Here are 14 point defects in crystals that contain oxygen. For each one we give the maximum shift of a host atom, defect formation energy and gap between filled and empty levels, calculated with r2SCAN+D3(BJ) in VASP 6.6.1.

\begin{tabular}{lrrrrr}
\hline
crystal & crystal structure & defect & max. shift of a host atom (Å) & defect formation energy (eV) & gap between filled and empty levels (eV) \\
\hline
Mg2H2O3 & P-3m1 & O interstitial, cell of 29 atoms & 0.90 & 1.71 & 5.07 \\
BaP2H4O4 & Ccce & O vacancy, cell of 43 atoms & 0.23 & 4.57 & 3.99 \\
Bi2SeO5 & Aem2 & Xe interstitial, cell of 33 atoms & 0.75 & 3.73 & 3.07 \\
BiBrO & P4/nmm & O interstitial, cell of 25 atoms & 0.78 & 0.82 & 2.48 \\
MgSn3O4 & I4mm & Mg-on-Sn antisite (site 2 of 2), cell of 32 atoms & 0.15 & -2.11 & 1.69 \\
MgSnO2 & Pm & Mg-on-Sn antisite (site 1 of 3), cell of 24 atoms & 0.34 & -2.21 & 1.68 \\
BiC2O3 & C2/m & O vacancy (5-fold site), cell of 35 atoms & 0.24 & 3.88 & 1.57 \\
HfO2 & CdI2 type & O vacancy, cell of 26 atoms & 0.05 & 7.41 & 1.15 \\
Hg2SO4 & P2/c & S vacancy, cell of 27 atoms & 1.44 & 9.10 & 0.87 \\
HgO & P3\_121 & Hg interstitial, cell of 25 atoms & 1.36 & 3.80 & 0.14 \\
ZnCdH4O4 & P2/m & H vacancy (site 2 of 2), cell of 29 atoms & 0.83 & 2.65 & 0.12 \\
SbOF & Pnma & H interstitial, cell of 25 atoms & 1.31 & 1.55 & 0.00 \\
ZrO2 & CdI2 type & Zr vacancy, cell of 26 atoms & 1.00 & 4.60 & 0.00 \\
CdH2O2 & P-3m1 & Li interstitial, cell of 31 atoms & 0.76 & -0.34 & 0.00 \\
\hline
\end{tabular}

In this table, the maximum shift of a host atom and the defect formation energy show no clear relation. Of all crystals here, the S vacancy in Hg2SO4 has the highest defect formation energy: 9.10 eV. The Mg-on-Sn antisite in MgSnO2 has the lowest defect formation energy: -2.21 eV. The defect energies are for neutral defects, with atoms exchanged with the pure elements.